# The Fermi velocity and density of states near the Fermi level of crystals of three elements

The entries of the following table give the Fermi velocity and density of states near the Fermi level of 10 crystals of three elements, as computed with revTPSS in VASP. The crystal structures were not relaxed with the method used for the properties but, in a preceding step, with PBEsol. Of the quantities in the table, the mean atomic mass is the one that follows from the formula rather than from a calculation.

| crystal | structure | mean atomic mass (u) | mean Fermi velocity (×10⁵ m/s) | DOS within 0.2 eV of the Fermi level (states/eV per atom) |
|---|---|---|---|---|
| GaFe2Co | Heusler | 60.1 | 3.277 | 0.9 |
| SiPbBi2 | R3m | 163.3 | 6.001 | 0.4 |
| LuIn2Ge | P4/mmm | 119.3 | 7.572 | 0.4 |
| Ag2PtIr | P4/mmm | 150.8 | 3.989 | 1.0 |
| HfMoC2 | P4/mmm | 74.6 | 6.748 | 0.4 |
| MnNi2Sn | Heusler | 72.8 | 4.839 | 0.6 |
| Cu2AgSn | F-43m | 88.4 | 12.330 | 0.2 |
| ZrWN2 | P-3m1 | 75.8 | 3.989 | 0.3 |
| CoNiPd2 | P3m1 | 82.6 | 2.928 | 1.2 |
| LuInAu2 | Heusler | 170.9 | 8.958 | 0.4 |

The two ends of the range in density of states near the Fermi level are marked by CoNiPd2, with 1.2 states/eV per atom, and by Cu2AgSn, with 0.2 states/eV per atom. The density of states near the Fermi level and the Fermi velocity broadly move in opposite directions. Where the density of states near the Fermi level is higher, the Fermi velocity is usually lower. A counterexample is provided by SiPbBi2, whose density of states near the Fermi level of 0.4 states/eV per atom is higher than the 0.3 states/eV per atom of ZrWN2, while its Fermi velocity of 6.001 ×10⁵ m/s is higher than that of ZrWN2, which is 3.989 ×10⁵ m/s.